Calculated maximum atomic spin moment and maximum gap near the Fermi level of point defects in crystals that contain strontium

Set: 6 point defects in crystals that contain strontium. Quantities: maximum atomic spin moment and maximum gap near the Fermi level. Source: LAK calculations in VASP. Geometry relaxation was done separately, using r2SCAN.

```
crystal  crystal structure                                      defect  max. spin moment of an atom (μB)  max. gap near the Fermi level (eV)
SrTiO3              I4/mcm                                     16.7% N                              0.58                               0.936
SrWO4               I4_1/a                                     12.5% N                              0.55                               2.576
SrMoO4              I4_1/a                Sr vacancy, cell of 23 atoms                              0.52                               3.150
Sr3P2O8               R-3m  Sr vacancy (6-fold site), cell of 51 atoms                              0.13                               6.459
SrMg2N2               P4mm                   C-doped, cell of 40 atoms                              0.32                               1.018
SrCl2             fluorite            H interstitial, cell of 25 atoms                              0.37                               3.753
```

The maximum gap near the Fermi level spans from 0.936 eV for SrTiO3 with 16.7% N to 6.459 eV for the Sr vacancy in Sr3P2O8. A larger maximum gap near the Fermi level usually goes with a smaller maximum atomic spin moment in this table. Not all pairs follow the trend. The Sr vacancy in SrMoO4 has a larger maximum gap near the Fermi level than C-doped SrMg2N2 (3.150 eV vs. 1.018 eV). Its maximum atomic spin moment is larger, though: 0.52 μB vs. 0.32 μB.